Calculated density of states near the Fermi level, defect formation energy and outward shift of the neighbours for point defects in crystals that contain carbon

For each of 8 point defects in crystals that contain carbon, the table gives the density of states near the Fermi level, defect formation energy and outward shift of the neighbours as calculated with r2SCAN in the unnamed code.

| crystal | crystal structure | defect | DOS within 0.4 eV of the Fermi level (states/eV per atom) | defect formation energy (eV) | mean outward shift of neighbours (Å) |
|---|---|---|---|---|---|
| TaSi4C5 | P3m1 | C vacancy (site 1 of 5), cell of 39 atoms | 0.2 | 0.9 | −0.160 |
| ZrHf2CN2 | P3m1 | Hf-on-Zr antisite, cell of 24 atoms | 0.3 | 0.0 | −0.023 |
| TaNbC2 | R-3m | Ta-on-Nb antisite, cell of 28 atoms | 0.3 | −0.1 | −0.021 |
| Ta3NbC4 | Cmmm | Nb-on-Ta antisite (site 1 of 2), cell of 32 atoms | 0.3 | 0.1 | 0.017 |
| CrMo3C2N2 | P-6m2 | C vacancy, cell of 31 atoms | 0.5 | 1.6 | 0.048 |
| Ti3CN2 | P-3m1 | Ti vacancy (next to 6 N), cell of 23 atoms | 0.2 | 4.1 | 0.087 |
| MoC | WC type | Mo vacancy, cell of 35 atoms | 0.3 | 6.0 | 0.109 |
| Hf2CO | R-3m | Hf vacancy, cell of 27 atoms | 0.2 | 1.8 | 0.126 |

The largest outward shift of the neighbours in the table belongs to the Hf vacancy in Hf2CO (0.126 Å), the smallest to the C vacancy in TaSi4C5 (−0.160 Å). Where the defect formation energy is higher, the outward shift of the neighbours is mostly larger too. Against this trend, the C vacancy in TaSi4C5 has an outward shift of the neighbours of −0.160 Å, which is smaller than the −0.021 Å of the Ta-on-Nb antisite in TaNbC2, although its defect formation energy of 0.9 eV is higher than the −0.1 eV of the Ta-on-Nb antisite in TaNbC2. The mean outward shift of the neighbours is −0.055 Å for the 3 crystals that contain tantalum and 0.069 Å for all other crystals in the table.

The defects are neutral, and their energies are for atoms exchanged with the pure elements.